For 15 films with (001) faces we tabulate the density of states near the Fermi level and maximum atomic spin moment. These are computed results, obtained with PBE using VASP 6.6.1. The crystal structures had been relaxed beforehand with a different method, PBEsol.

```
crystal	crystal structure	film	DOS within 0.2 eV of the Fermi level (states/eV per atom)	max. spin moment of an atom (μB)
MnAu2(001)	I4/mmm	8.6 Å	0.59	4.0
CoNi2CuRu(001)	–	12 Å, Ru at the surface	1.28	1.7
TaFe2MoSi4(001)	–	9 Å, Ta at the surface	0.68	1.0
CrFe2MoSi4(001)	–	9 Å, Cr at the surface	0.72	2.9
CoPtRh2(001)	–	8 Å, Pt at the surface	1.32	1.9
Fe2MoB4(001)	–	12 Å, Fe at the surface	0.49	1.7
Mn2AlInGe2(001)	–	12 Å, In at the surface	0.48	1.9
Fe(001)	bcc	4.3 Å	1.20	2.9
Fe7Mo2(001)	–	13 Å, Mo at the surface	1.01	2.4
Ta2Fe7(001)	–	13 Å, Ta at the surface	1.03	2.3
MnB(001)	Pnma	8.1 Å	0.63	2.3
CoCu(001)	P2/m	6.1 Å	1.00	1.7
FeMoSi2(001)	–	9 Å, Mo at the surface	0.90	1.5
Co(001)	fcc	8.7 Å	1.16	1.8
Co2Ni2Cu(001)	–	12 Å, Co at the surface	1.13	1.9
```

Of the crystals listed, MnAu2(001) has the largest maximum atomic spin moment (4.0 μB) and TaFe2MoSi4(001) the smallest (1.0 μB). Across the table, the density of states near the Fermi level does not follow the maximum atomic spin moment in any clear way. If we separate out the 3 crystals that contain manganese, their mean maximum atomic spin moment comes to 2.7 μB, compared with 2.0 μB for the rest.